## Calculated energy above the bulk and mean nearest-neighbour distance of sheets that contain chlorine

The table below lists the energy above the bulk and mean nearest-neighbour distance of 14 sheets that contain chlorine, all calculated with MACE-MPA-0+D3(BJ) in MACE 0.3.16.

\begin{tabular}{lrrr}
\hline
crystal & form & energy above the bulk (J/m²) & mean nearest-neighbour distance (Å) \\
\hline
TiNiCl6 & single layer & 0.183 & 2.37 \\
CuCl2 & 2 layers & 0.192 & 2.28 \\
Li2ReCl6 & single layer & 0.195 & 2.42 \\
ZnCd3Cl8 & single layer & 0.199 & 2.59 \\
CdCl2 & 5 layers & 0.210 & 2.66 \\
BeCl2 & 3 layers & 0.242 & 2.25 \\
NaNbCl6 & single layer & 0.266 & 2.43 \\
HfTiN2Cl2 & single layer & 0.288 & 2.19 \\
NiICl & single layer & 0.290 & 2.54 \\
ZrTiN2Cl2 & single layer & 0.300 & 2.22 \\
Ti2BrN2Cl & single layer & 0.321 & 2.18 \\
ZrHfN2Cl2 & single layer & 0.327 & 2.34 \\
Bi4AsTe4Cl & single layer & 0.430 & 3.04 \\
Re3S4Cl & single layer & 0.537 & 2.38 \\
\hline
\end{tabular}

In this table, the energy above the bulk and the mean nearest-neighbour distance show no clear relation to each other. No crystal in the table has a mean nearest-neighbour distance above that of Bi4AsTe4Cl (3.04 Å) or below that of Ti2BrN2Cl (2.18 Å).